Crystals of space group P3m1 that contain tellurium: densities of states near the Fermi level

This table covers 13 crystals of space group P3m1 that contain tellurium. It shows densities of states near the Fermi level. These were computed with rev-vdW-DF2, using CP2K. The mean atomic mass is not a calculated result. It follows from the formula.

\begin{tabular}{lrr}
\hline
crystal & DOS within 0.2 eV of the Fermi level (states/eV per atom) & mean atomic mass (u) \\
\hline
GaGe2SbTe5 & 0.29 & 108 \\
NbMoTe2Se2 & 0.58 & 100 \\
Hg2SnTe2Se & 0.27 & 142 \\
NbWTeS3 & 0.49 & 83 \\
NbGe2AsTe5 & 0.52 & 106 \\
ZrWSnTe6 & 0.53 & 129 \\
HfReTe2S2 & 0.76 & 114 \\
TiWTe2S2 & 0.43 & 92 \\
Zn2SnTe2Se & 0.16 & 97 \\
Pt3TeSe5 & 0.34 & 123 \\
Y2AlAuTe5 & 0.24 & 116 \\
TaMoTe2Se2 & 0.53 & 115 \\
Cd2SnTe2Se & 0.14 & 113 \\
\hline
\end{tabular}

Density of states near the Fermi level does not tell us much about mean atomic mass here. There is no clear pattern. Consider Zn2SnTe2Se 0.16 states/eV per atom, Cd2SnTe2Se 0.14 states/eV per atom, Hg2SnTe2Se 0.27 states/eV per atom. Here the density of states near the Fermi level changes direction along the group.

The density of states near the Fermi level ranges from 0.14 states/eV per atom for Cd2SnTe2Se to 0.76 states/eV per atom for HfReTe2S2. For the 3 crystals that contain sulfur, the mean density of states near the Fermi level comes to 0.56 states/eV per atom. For all other crystals, it comes to 0.36 states/eV per atom.